**Results for crystals that contain oxygen: maximum atomic spin moment and formation energy**

Calculations with PBE+U in VASP provided the maximum atomic spin moment and formation energy of 10 crystals that contain oxygen, which are listed in the table below. The mean atomic mass requires no calculation, since it is determined by the formula alone.

```
crystal      structure  mean atomic mass (u)  max. spin moment of an atom (μB)  formation energy (eV/atom)
MgCo2SnO6         Amm2                 35.69                               2.9                       -1.66
K2YV5O15          Cmmm                 28.77                               0.0                       -2.47
CsCrTlO3          Cmcm                 72.88                               2.0                       -1.67
CdFe5O8          I-4m2                 37.12                               4.3                       -1.64
InTlCo6O8         I4/m                 50.05                               2.6                       -1.16
MnNiSnO4          Imma                 42.33                               4.6                       -1.75
Ba3MnIrO6         R-3c                 68.65                               4.5                       -2.43
CoSnO3             R-3                 45.13                               2.7                       -1.75
Ga2Co2Sb2O9       Pbam                 42.99                               0.0                       -1.76
Mn2CrSbO6       P2_1/c                 37.96                               4.6                       -2.07
```

Averaged over the 3 crystals that contain manganese, the maximum atomic spin moment is 4.6 μB. For the remaining crystals the mean is 2.1 μB. No clear trend connects the maximum atomic spin moment with the mean atomic mass among these crystals.